## Table of Young's modulus, longitudinal speed of sound and heat capacity at 300 K: crystals of space group P4/mmm that contain phosphorus

Below are Young's modulus, longitudinal speed of sound and heat capacity at 300 K for 10 crystals of space group P4/mmm that contain phosphorus. The values come from PBEsol calculations run in Quantum ESPRESSO.

| crystal | Young's modulus (GPa) | longitudinal speed of sound (km/s) | isobaric heat capacity at 300 K (J/(K·mol of atoms)) |
|---|---|---|---|
| La2SbP | 94 | 4.4 | 24.5 |
| La2PTe | 98 | 4.5 | 24.7 |
| La2AsP | 110 | 4.8 | 24.1 |
| Y2SbP | 117 | 5.1 | 24.2 |
| La2PS | 121 | 5.2 | 23.9 |
| Sc2SbP | 121 | 5.6 | 23.7 |
| LaScP2 | 127 | 5.8 | 23.8 |
| Y2AsP | 144 | 5.7 | 23.5 |
| Sc2AsP | 153 | 6.5 | 22.9 |
| Y2PS | 161 | 6.3 | 23.2 |

Heat capacity at 300 K and Young's modulus tend to move in opposite directions. A higher heat capacity at 300 K usually comes with a lower Young's modulus. The tendency does not always hold. For La2PTe, the heat capacity at 300 K is higher than for La2SbP (24.7 J/(K·mol of atoms) against 24.5 J/(K·mol of atoms)), and still its Young's modulus is higher (98 GPa against 94 GPa). Split the table into the 5 crystals that contain lanthanum and the rest. The mean heat capacity at 300 K is 24.2 J/(K·mol of atoms) in the first group and 23.5 J/(K·mol of atoms) in the second. The heat capacity at 300 K ranges from 22.9 J/(K·mol of atoms) for Sc2AsP to 24.7 J/(K·mol of atoms) for La2PTe. Down the group the heat capacity at 300 K climbs without a break: Sc2SbP 23.7 J/(K·mol of atoms), Y2SbP 24.2 J/(K·mol of atoms), La2SbP 24.5 J/(K·mol of atoms).